Calculations with PBEsol in GPAW were carried out for 15 crystals with the cubic perovskite structure, and the resulting lattice parameter a and density of states near the Fermi level are tabulated below.

| crystal | a (Å) | DOS within 0.2 eV of the Fermi level (states/eV per atom) |
|---|---|---|
| KHgCl3 | 5.23 | 0.075 |
| CsGaCl3 | 5.10 | 0.175 |
| CsInCl3 | 5.36 | 0.178 |
| CsTlCl3 | 5.45 | 0.199 |
| SrTaO3 | 4.02 | 0.222 |
| BaTiS3 | 4.77 | 0.252 |
| MgTaO3 | 3.97 | 0.295 |
| KTaS3 | 4.81 | 0.357 |
| TaCdO3 | 3.99 | 0.373 |
| KNbS3 | 4.81 | 0.417 |
| NiHgF3 | 4.01 | 0.500 |
| ScTiO3 | 3.80 | 0.531 |
| LaVO3 | 3.85 | 0.552 |
| SrCoO3 | 3.78 | 0.661 |
| BaScO3 | 4.15 | 1.069 |

The density of states near the Fermi level ranges from 0.075 states/eV per atom for KHgCl3 to 1.069 states/eV per atom for BaScO3. As a rule, though not without exceptions, the lattice parameter a is smaller for those crystals whose density of states near the Fermi level is higher. An exception to this is found in BaScO3 and MgTaO3. The density of states near the Fermi level of BaScO3 is higher (1.069 states/eV per atom against 0.295 states/eV per atom), yet its lattice parameter a is larger, at 4.15 Å compared with 3.97 Å. Likewise, the tendency is not followed by KNbS3 and SrTaO3. For KNbS3, a density of states near the Fermi level of 0.417 states/eV per atom is found, against 0.222 states/eV per atom for SrTaO3, while the lattice parameter a of KNbS3 (4.81 Å) is larger than that of SrTaO3 (4.02 Å).